Below are 8 crystals of space group P3m1 that contain nitrogen. For each, basal-plane Drude plasma energy, lattice parameter a and product of resistivity and mean free path were calculated with PBEsol, using VASP 6.6.1.

| crystal | basal-plane Drude plasma energy (eV) | a (Å) | resistivity × mean free path (×10⁻¹⁶ Ω m²) |
|---|---|---|---|
| TaV2CN2 | 4.21 | 2.83 | 13.23 |
| Ti2Ta2CN | 2.71 | 3.04 | 14.11 |
| ZrWN | 4.80 | 3.13 | 13.32 |
| NbAlCN | 3.35 | 3.22 | 12.93 |
| Al3PN2 | 3.25 | 3.33 | 32.33 |
| Ga3PN2 | 2.26 | 3.39 | 67.23 |
| AlGa2AsN2 | 3.66 | 3.39 | 27.17 |
| In3PN2 | 2.02 | 3.72 | 66.67 |

Where the product of resistivity and mean free path is larger, the basal-plane Drude plasma energy is mostly lower. ZrWN and NbAlCN break the trend. The product of resistivity and mean free path is larger for ZrWN (13.32 ×10⁻¹⁶ Ω m²) than for NbAlCN (12.93 ×10⁻¹⁶ Ω m²). The basal-plane Drude plasma energy is higher for ZrWN (4.80 eV) than for NbAlCN (3.35 eV).

Of the crystals in the table, 3 contain phosphorus. Mean basal-plane Drude plasma energy of this group: 2.51 eV. Mean basal-plane Drude plasma energy of the others: 3.75 eV. The series Al3PN2 3.25 eV, Ga3PN2 2.26 eV, In3PN2 2.02 eV replaces one element by the next one down its group. The basal-plane Drude plasma energy decreases at each step.